# Point defects in crystals that contain hafnium: defect formation energy, maximum shift of a host atom and outward shift of the neighbours

For 12 point defects in crystals that contain hafnium, the defect formation energy, maximum shift of a host atom and outward shift of the neighbours were calculated at the r2SCAN level using the unnamed code. The results are collected in the following table.

| crystal | crystal structure | defect | defect formation energy (eV) | max. shift of a host atom (Å) | mean outward shift of neighbours (Å) |
|---|---|---|---|---|---|
| HfTaNb4N6 | Amm2 | Ta-on-Nb antisite (site 1 of 4), cell of 24 atoms | 0.062 | 0.0 | -0.02 |
| HfWN2 | P-6m2 | W-on-Hf antisite, cell of 36 atoms | 3.066 | 0.1 | -0.05 |
| HfSi2 | Cmcm | Si vacancy (next to 4 Hf and 4 Si), cell of 29 atoms | 0.655 | 0.1 | 0.00 |
| HfCr2 | P6_3/mmc | Cr vacancy (site 1 of 2), cell of 35 atoms | 3.579 | 0.1 | -0.02 |
| CaMgHf2P4 | P4/mmm | Ca-on-Mg antisite, cell of 64 atoms | -1.193 | 0.1 | 0.09 |
| Hf2Au | I4/mmm | Hf vacancy, −0.75% biaxial strain in the (001) plane, cell of 26 atoms | 3.482 | 0.1 | 0.01 |
| Hf4CN2 | I4/mmm | Hf vacancy (5-fold site), cell of 34 atoms | 3.881 | 0.1 | 0.12 |
| Zr2HfTaS8 | – | Zr vacancy (site 1 of 2), sheet, cell of 23 atoms | 7.187 | 0.2 | 0.03 |
| ZrHf3O8 | Pmm2 | O vacancy (site 1 of 6), cell of 47 atoms | 6.232 | 0.2 | -0.11 |
| ZrHfBe10 | P6/mmm | Hf-on-Be antisite (site 2 of 3), cell of 36 atoms | 4.296 | 0.2 | 0.19 |
| Hf2SeS3 | – | S vacancy (site 1 of 3), sheet, cell of 35 atoms | 4.161 | 0.4 | 0.40 |
| HfSn3O8 | C222 | Sn vacancy (site 1 of 2), cell of 35 atoms | 13.004 | 0.7 | 0.25 |

Reading down the defect formation energy column, the highest value is that of the Sn vacancy in HfSn3O8, 13.004 eV, and the lowest value is that of the Ca-on-Mg antisite in CaMgHf2P4, -1.193 eV. As a rule, though not without exception, a crystal with a larger maximum shift of a host atom also has a higher defect formation energy. Compare the S vacancy in Hf2SeS3 and the Zr vacancy in Zr2HfTaS8: the maximum shift of a host atom is 0.4 Å for the S vacancy in Hf2SeS3 and 0.2 Å for the Zr vacancy in Zr2HfTaS8, so the S vacancy in Hf2SeS3 has the larger maximum shift of a host atom. Its defect formation energy, however, is lower: 4.161 eV against 7.187 eV. The defects are neutral, and their energies refer to atoms exchanged with the pure elements.